### Volume per atom, density and band gap of crystals of space group Cm

The table lists the volume per atom, density and band gap of 8 crystals of space group Cm. All values were calculated with PBE in VASP.

```json
[
  {"crystal": "RbH2", "volume per atom (Å³)": 21.20, "density (g/cm³)": 2.28, "band gap (eV)": 3.1},
  {"crystal": "PbS", "volume per atom (Å³)": 27.33, "density (g/cm³)": 7.27, "band gap (eV)": 0.6},
  {"crystal": "Si7Ge", "volume per atom (Å³)": 20.81, "density (g/cm³)": 2.69, "band gap (eV)": 0.6},
  {"crystal": "PbSe", "volume per atom (Å³)": 30.43, "density (g/cm³)": 7.81, "band gap (eV)": 0.5},
  {"crystal": "PbO", "volume per atom (Å³)": 18.00, "density (g/cm³)": 10.29, "band gap (eV)": 0.2},
  {"crystal": "Al8N5", "volume per atom (Å³)": 12.86, "density (g/cm³)": 2.84, "band gap (eV)": 0.0},
  {"crystal": "Si2B3", "volume per atom (Å³)": 10.57, "density (g/cm³)": 2.78, "band gap (eV)": 0.0},
  {"crystal": "Si5N", "volume per atom (Å³)": 16.69, "density (g/cm³)": 2.56, "band gap (eV)": 0.0}
]
```

No steady rise or fall in band gap is found down the group: PbO 0.2 eV, PbS 0.6 eV, PbSe 0.5 eV. Only one element is changed. A tendency is seen between volume per atom and band gap. Where the volume per atom is larger, the band gap is mostly larger too. One exception is PbSe compared with RbH2: PbSe has the larger volume per atom of the two (30.43 Å³ against 21.20 Å³), yet its band gap is smaller (0.5 eV against 3.1 eV). A close pair in volume per atom is formed by RbH2 and Si7Ge, with 21.20 Å³ and 20.81 Å³. In band gap they are clearly apart: 3.1 eV and 0.6 eV. Measured band gaps are usually larger than those calculated with PBE.